### Computed values of volume per atom and density for crystals of space group C2/m that contain gold

For 10 crystals of space group C2/m that contain gold, the table gives the volume per atom and density as calculated with MACE-MPA-0 in MACE. The mean atomic mass is not a result of the calculations but follows directly from the formula.

| crystal | mean atomic mass (u) | volume per atom (Å³) | density (g/cm³) |
|---|---|---|---|
| Au4Pd | 178.86 | 17.45 | 17.0 |
| CuAu2Pt3 | 173.79 | 15.77 | 18.3 |
| Hf4CuAu | 162.41 | 19.63 | 13.7 |
| CuAu5Sn6 | 146.72 | 23.13 | 10.5 |
| AgAu3Pd4 | 140.56 | 16.62 | 14.0 |
| InAuSb2 | 138.83 | 26.05 | 8.9 |
| InAu7O4 | 129.80 | 18.91 | 11.4 |
| LiAu7O4 | 120.81 | 17.34 | 11.6 |
| BaAu2PbO4 | 100.31 | 20.11 | 8.3 |
| InAuS2 | 93.98 | 21.32 | 7.3 |

- On the whole, a higher density goes with a smaller volume per atom.
- CuAu5Sn6 and BaAu2PbO4 go against this tendency: CuAu5Sn6 has the higher density of the two (10.5 g/cm³ against 8.3 g/cm³), yet its volume per atom, 23.13 Å³, is larger than that of BaAu2PbO4, 20.11 Å³.
- Since density is mean atomic mass over volume per atom, CuAu5Sn6 can exceed BaAu2PbO4 in density despite its larger volume per atom. Its atoms are heavier on average, at 146.72 u compared with 100.31 u.
- The 3 crystals that contain indium have a mean volume per atom of 22.09 Å³, the others one of 18.58 Å³.